Data set of point defects in crystals that contain nitrogen: change in volume per atom, density of states near the Fermi level and distance to the site's neighbours

Each row of the table is one of 9 point defects in crystals that contain nitrogen, and the columns give its change in volume per atom, density of states near the Fermi level and distance to the site's neighbours. The numbers were calculated in VASP 6.6.1 with PBEsol.

<table>
<tr><th>crystal</th><th>crystal structure</th><th>defect</th><th>change in volume (%)</th><th>DOS within 0.4 eV of the Fermi level (states/eV per atom)</th><th>mean distance to neighbours (Å)</th></tr>
<tr><td>HfTiN2</td><td>Pmmn</td><td>Ge-doped, cell of 32 atoms</td><td>1.17</td><td>0.329</td><td>2.181</td></tr>
<tr><td>TiN</td><td>rock salt</td><td>12.5% Zr</td><td>3.69</td><td>0.403</td><td>2.183</td></tr>
<tr><td>Zr2Ti3N5</td><td>R-3m</td><td>20% O</td><td>0.84</td><td>0.445</td><td>2.211</td></tr>
<tr><td>Nb2MoN3</td><td>P-6m2</td><td>B-doped, cell of 24 atoms</td><td>0.86</td><td>0.191</td><td>2.218</td></tr>
<tr><td>WMoN2</td><td>P6_3/mmc</td><td>6.25% O</td><td>0.43</td><td>0.407</td><td>2.231</td></tr>
<tr><td>ZrMoN2</td><td>P-6m2</td><td>11.1% Hf</td><td>-0.18</td><td>0.523</td><td>2.259</td></tr>
<tr><td>Hf3NbN4</td><td>Pm-3m</td><td>O-doped, cell of 32 atoms</td><td>0.04</td><td>0.371</td><td>2.298</td></tr>
<tr><td>AlIn2PN2</td><td>P3m1</td><td>Ge-doped, cell of 36 atoms</td><td>0.52</td><td>0.126</td><td>2.426</td></tr>
<tr><td>Zr2InN</td><td>P6_3/mmc</td><td>Ge-doped, cell of 32 atoms</td><td>-1.15</td><td>0.400</td><td>3.140</td></tr>
</table>

The change in volume per atom and the distance to the site's neighbours mostly move in opposite directions: a larger change in volume per atom usually comes with a smaller distance to the site's neighbours. Ge-doped AlIn2PN2 and ZrMoN2 with 11.1% Hf are an example where the tendency fails: the change in volume per atom of Ge-doped AlIn2PN2 is larger (0.52 % against -0.18 %), and still its distance to the site's neighbours, 2.426 Å, is larger than the 2.259 Å found for ZrMoN2 with 11.1% Hf. Ge-doped Zr2InN has the largest distance to the site's neighbours in the table, at 3.140 Å. The smallest distance to the site's neighbours belongs to Ge-doped HfTiN2, at 2.181 Å. Of the crystals in the table, 3 contain zirconium. Their distance to the site's neighbours averages 2.537 Å, while the other crystals average 2.256 Å.